This table gives the density of states near the Fermi level, maximum zone-centre phonon frequency without LO shift and Fermi velocity of 9 crystals that contain bismuth. The values are results of calculations with LDA in SIESTA 5.4.2.

\begin{tabular}{lrrrr}
\hline
crystal & structure & DOS within 0.2 eV of the Fermi level (states/eV per atom) & max. phonon at Γ, no LO shift (cm⁻¹) & mean Fermi velocity (×10⁵ m/s) \\
\hline
Mg2Bi & I4/mmm & 0.426 & 215.64 & 10.1 \\
Mg2Bi & P-6m2 & 0.500 & 224.81 & 9.1 \\
AuBiPI & R3m & 0.154 & 234.48 & 5.3 \\
MgBi & WC type & 0.505 & 208.31 & 10.4 \\
InIrBi & half-Heusler & 0.447 & 136.21 & 7.0 \\
InBi & rock salt & 0.620 & 101.38 & 11.3 \\
Zn2BiBr & P3m1 & 0.183 & 201.84 & 4.5 \\
BiTe & rock salt & 0.758 & 106.96 & 12.7 \\
SiPbBiSb & R3m & 0.335 & 378.70 & 9.8 \\
\hline
\end{tabular}

An inverse trend is visible. Crystals with a higher maximum zone-centre phonon frequency without LO shift mostly show a lower density of states near the Fermi level. Compare Mg2Bi (P-6m2) and Zn2BiBr. The maximum zone-centre phonon frequency without LO shift of Mg2Bi (P-6m2) is higher, at 224.81 cm⁻¹ against 201.84 cm⁻¹. Yet its density of states near the Fermi level is higher: 0.500 states/eV per atom against 0.183 states/eV per atom.

MgBi is a further exception. Its maximum zone-centre phonon frequency without LO shift is higher than that of InIrBi, 208.31 cm⁻¹ against 136.21 cm⁻¹. Yet its density of states near the Fermi level is higher, 0.505 states/eV per atom against 0.447 states/eV per atom. Among these crystals, the maximum zone-centre phonon frequency without LO shift of SiPbBiSb is highest, namely 378.70 cm⁻¹. That of InBi is lowest, namely 101.38 cm⁻¹.